This table gives distance to the site's neighbours, density of states near the Fermi level and change in volume per atom for 7 point defects in crystals that contain copper. Calculations done in VASP at the PBE level.

| crystal | crystal structure | defect | mean distance to neighbours (Å) | DOS within 0.4 eV of the Fermi level (states/eV per atom) | change in volume (%) |
|---|---|---|---|---|---|
| Cu4SnN4 | P-43m | 12.5% C | 2.0598 | 0.709 | 0.234 |
| InCoCuSb | Pmn2_1 | 25% As | 2.5191 | 0.627 | -2.354 |
| Al8Cu3Ir | C222 | 12.5% Zn | 2.9618 | 0.384 | 0.003 |
| CuAu5Sn6 | R-3 | 10% Zn | 2.8414 | 0.376 | -0.426 |
| Cu2Sb | P4/nmm | Bi-doped, cell of 24 atoms | 2.8617 | 0.306 | 1.244 |
| ZnCu | CsCl type | In-doped, cell of 32 atoms | 2.6741 | 0.258 | 2.093 |
| SrCuO2 | Cmcm | 6.25% P | 2.2145 | 0.239 | 2.222 |

Crystals with a larger change in volume per atom mostly have a lower density of states near the Fermi level. Not without exceptions. Compare Cu4SnN4 with 12.5% C and CuAu5Sn6 with 10% Zn. Cu4SnN4 with 12.5% C has the larger change in volume per atom, 0.234 % against -0.426 %. But its density of states near the Fermi level is higher, 0.709 states/eV per atom against 0.376 states/eV per atom. For density of states near the Fermi level, Cu4SnN4 with 12.5% C is at the top with 0.709 states/eV per atom and SrCuO2 with 6.25% P at the bottom with 0.239 states/eV per atom.